Net spin moment per atom and formation energy for a set of crystals that contain cobalt

The values of net spin moment per atom and formation energy in this table are calculated, not measured. They come from PBE runs in VASP for 10 crystals that contain cobalt. The mean atomic mass is not a calculated result. It follows from the formula.

| crystal | net moment per atom (μB) | mean atomic mass (u) | formation energy (eV/atom) |
|---|---|---|---|
| CoNiGe6As6 (P2_1) | 0.00 | 72 | -0.10 |
| Ba2Co6P5 (I4/mmm) | 0.02 | 60 | -0.79 |
| V3AlCo2 (Fd-3m) | 0.22 | 50 | -0.13 |
| Mg2Co5NiB2 (P4/mbm) | 0.26 | 42 | -0.15 |
| Mn2Al3InCo2 (Fmmm) | 0.38 | 53 | -0.16 |
| YFeCo3C (P6/mmm) | 0.65 | 56 | -0.19 |
| Sr2YCo13B2 (P6/mmm) | 0.87 | 58 | -0.02 |
| Fe2Co3Ni3 (Pmmm) | 1.51 | 58 | -0.05 |
| Fe4CoNi2Pt (P4/mmm) | 1.84 | 74 | 0.00 |
| MnFeCoNi (Pmmn) | 1.91 | 57 | 0.06 |

Of all entries, MnFeCoNi shows the largest net spin moment per atom (1.91 μB). The smallest net spin moment per atom belongs to CoNiGe6As6 (0.00 μB). Crystals with a larger net spin moment per atom mostly have a higher formation energy as well. The tendency has exceptions. Compare YFeCo3C with CoNiGe6As6. The net spin moment per atom of YFeCo3C is larger, at 0.65 μB versus 0.00 μB. Its formation energy, at -0.19 eV/atom versus -0.10 eV/atom, is lower all the same. Mn2Al3InCo2 too goes against the tendency when set beside V3AlCo2. It has the larger net spin moment per atom of the two, 0.38 μB compared with 0.22 μB for V3AlCo2. Its formation energy, -0.16 eV/atom, is lower than the -0.13 eV/atom found for V3AlCo2. Averaged over the 4 crystals that contain iron, the net spin moment per atom is 1.48 μB. Averaged over all others, it is 0.29 μB.